# Results for crystals of two elements: maximum zone-centre phonon frequencies without LO shift

The table lists the maximum zone-centre phonon frequencies without LO shift of 16 crystals of two elements, as calculated with PBE in VASP. The column of mean atomic mass requires no calculation, as it is determined by the formula.

| crystal | structure | mean atomic mass (u) | max. phonon at Γ, no LO shift (cm⁻¹) |
|---|---|---|---|
| SnBi | rock salt | 164 | 73.58 |
| LaPb3 | Cu3Au type | 190 | 110.29 |
| HgTe | wurtzite | 164 | 124.33 |
| Hg2Bi | cubic Laves | 203 | 125.35 |
| YZn | CsCl type | 77 | 139.82 |
| YNb | WC type | 91 | 143.41 |
| PtBi | NiAs type | 202 | 158.72 |
| NbAg7 | Im-3m | 106 | 175.41 |
| PtW | Pmma | 189 | 178.15 |
| NiBi2 | C2/m | 159 | 203.28 |
| Al3In | Cu3Au type | 49 | 236.65 |
| CoSi | P2_13 | 44 | 423.71 |
| Y2O3 | P6/mmm | 45 | 629.31 |
| CsO | Immm | 74 | 788.87 |
| GeO2 | R32 | 35 | 926.14 |
| SiC3 | P6_3mc | 16 | 1121.19 |

As a general tendency, the mean atomic mass is lower where the maximum zone-centre phonon frequency without LO shift is higher. One exception concerns PtW and YZn. The maximum zone-centre phonon frequency without LO shift is higher for PtW (178.15 cm⁻¹) than for YZn (139.82 cm⁻¹), while the mean atomic mass of PtW, at 189 u, is higher than that of YZn, at 77 u.